## A table of mean nearest-neighbour distance and net spin moment per atom for films with (100) faces

Using Quantum ESPRESSO with PBEsol, we obtained the mean nearest-neighbour distance and net spin moment per atom of 9 films with (100) faces, listed below.

| crystal | crystal structure | film | mean nearest-neighbour distance (Å) | net moment per atom (μB) |
|---|---|---|---|---|
| LiMnPO4(100) | I-4 | 12.1 Å | 1.66 | 0.714 |
| AlFeF5(100) | Immm | 9.0 Å | 1.81 | 0.571 |
| VO2(100) | rutile | 9.1 Å | 1.82 | 0.333 |
| TaCrO4(100) | Cmmm | 9.7 Å | 1.91 | 0.490 |
| Ba2Mn2Se2OF2(100) | I4/mmm | 6.4 Å | 2.36 | 0.919 |
| Co6Pd(100) | C2/m | 11.8 Å | 2.38 | 1.549 |
| Co3Ag(100) | Pmmn | 4.1 Å | 2.40 | 1.371 |
| MnAlGe(100) | P4/nmm | 9.6 Å | 2.47 | 0.754 |
| Co2PtIr(100) | I-4m2 | 7.3 Å | 2.50 | 1.093 |

Co2PtIr(100) shows the largest mean nearest-neighbour distance in the table, at 2.50 Å, while LiMnPO4(100) shows the smallest, at 1.66 Å. The mean nearest-neighbour distance and the net spin moment per atom broadly rise together: where the mean nearest-neighbour distance is larger, the net spin moment per atom is mostly larger. The trend does not hold for VO2(100) and LiMnPO4(100). Although VO2(100) has the larger mean nearest-neighbour distance (1.82 Å versus 1.66 Å), its net spin moment per atom of 0.333 μB is smaller than the 0.714 μB of LiMnPO4(100). Likewise, MnAlGe(100) combines a larger mean nearest-neighbour distance than Co6Pd(100) (2.47 Å compared with 2.38 Å) with a net spin moment per atom that is smaller (0.754 μB compared with 1.549 μB). Ba2Mn2Se2OF2(100) and Co6Pd(100) are close in mean nearest-neighbour distance (2.36 Å, 2.38 Å) yet far apart in net spin moment per atom (0.919 μB, 1.549 μB).